For 13 crystals with the rock-salt structure, the density and volume per atom were calculated with RPBE+D4 using the unnamed plane-wave code, and the results are given below. The mean atomic mass was not calculated with the method above. It follows from the chemical formula.

| crystal | density (g/cm³) | volume per atom (Å³) | mean atomic mass (u) |
|---|---|---|---|
| MgO | 3.53 | 9.47 | 20 |
| TiC | 5.01 | 9.92 | 30 |
| TaN | 15.31 | 10.57 | 97 |
| ZrN | 7.37 | 11.85 | 53 |
| ZrC | 6.67 | 12.85 | 52 |
| LiCl | 2.12 | 16.58 | 21 |
| ScAs | 5.03 | 19.79 | 60 |
| HgS | 9.42 | 20.50 | 116 |
| GeSe | 5.90 | 21.33 | 76 |
| AgBr | 6.64 | 23.49 | 94 |
| CdTe | 7.36 | 27.06 | 120 |
| BaS | 4.27 | 32.94 | 85 |
| PbTe | 8.24 | 33.73 | 167 |

The mean atomic mass and the volume per atom tend to rise together: a higher mean atomic mass usually goes with a larger volume per atom. TaN goes against this tendency: its mean atomic mass is higher than that of ScAs (97 u against 60 u), yet its volume per atom is smaller (10.57 Å³ against 19.79 Å³). Likewise, HgS has a higher mean atomic mass than BaS (116 u and 85 u), while its volume per atom is smaller, with 20.50 Å³ compared with 32.94 Å³. The volume per atom of PbTe, 33.73 Å³, is the largest value in the table, and that of MgO, 9.47 Å³, is the smallest.